Results for crystals of space group P-62m: elastic constant C12 and elastic constant C33

The table below lists the elastic constant C12 and elastic constant C33 of 9 crystals of space group P-62m, calculated with MACE-MPA-0 in MACE.

\begin{tabular}{lrr}
\hline
crystal & C12 (GPa) & C33 (GPa) \\
\hline
Li6NiPb2 & 13.91 & 50 \\
Ni2As & 149.89 & 150 \\
Pt6SiGe2 & 211.46 & 208 \\
Sc3CuTe2S3 & 44.68 & 41 \\
Pd6SiGe2 & 130.17 & 173 \\
Mn3Co3AsP2 & 72.31 & 179 \\
Ni6BAs2 & 143.19 & 201 \\
Sc6VTe2 & 47.15 & 86 \\
Ni6SiGe2 & 146.37 & 184 \\
\hline
\end{tabular}

The elastic constant C12 ranged from 13.91 GPa for Li6NiPb2 to 211.46 GPa for Pt6SiGe2. As a tendency, a higher elastic constant C33 went with a higher elastic constant C12 in this table.

An exception to this was found in Mn3Co3AsP2 compared with Ni2As: 179 GPa against 150 GPa for the elastic constant C33, which is higher for Mn3Co3AsP2, but 72.31 GPa against 149.89 GPa for the elastic constant C12, which is lower for Mn3Co3AsP2. The elastic constant C12 showed no steady trend along Ni6SiGe2 146.37 GPa, Pd6SiGe2 130.17 GPa, Pt6SiGe2 211.46 GPa, a series in which one element was replaced by the next one down its group.